For 8 films that contain tin, the table shows surface energy, mean nearest-neighbour distance and electron affinity. These are results of HSE06 calculations run in the unnamed plane-wave code.

| crystal | crystal structure | film | surface energy (J/m²) | mean nearest-neighbour distance (Å) | electron affinity (eV) |
|---|---|---|---|---|---|
| GeSn4Te5(100) | I4 | 14.7 Å | 0.20 | 2.90 | 3.64 |
| Sn2Te5(100) | C2/m | 17.5 Å | 0.06 | 2.84 | 3.71 |
| CdSn4Se5(100) | I4/m | 9.3 Å | 0.21 | 2.73 | 3.59 |
| Ag2SnTe2Se(010) | Cmc2_1 | 20.1 Å | 0.10 | 2.68 | 4.51 |
| Zn2GeSnAs4(100) | I-4 | 8.6 Å | 0.87 | 2.45 | 4.65 |
| Sr2SnO4(110) | Cmce | 13.0 Å | 1.15 | 2.13 | 2.25 |
| Ba2Sn3O8(110) | C2/m | 11.4 Å | 0.80 | 2.11 | 2.29 |
| CdSnO3(11-20) | R3c | 5.5 Å | 1.03 | 2.04 | 4.65 |

A higher surface energy tends to go with a smaller mean nearest-neighbour distance, though not in every case. GeSn4Te5(100) goes against this. Its surface energy is higher than that of Sn2Te5(100) (0.20 J/m² against 0.06 J/m²), yet its mean nearest-neighbour distance is larger (2.90 Å against 2.84 Å). Of the crystals listed, Sr2SnO4(110) has the highest surface energy (1.15 J/m²). The lowest belongs to Sn2Te5(100) (0.06 J/m²). Taking the 3 crystals that contain oxygen, the surface energy averages 0.99 J/m², against 0.29 J/m² for the remainder.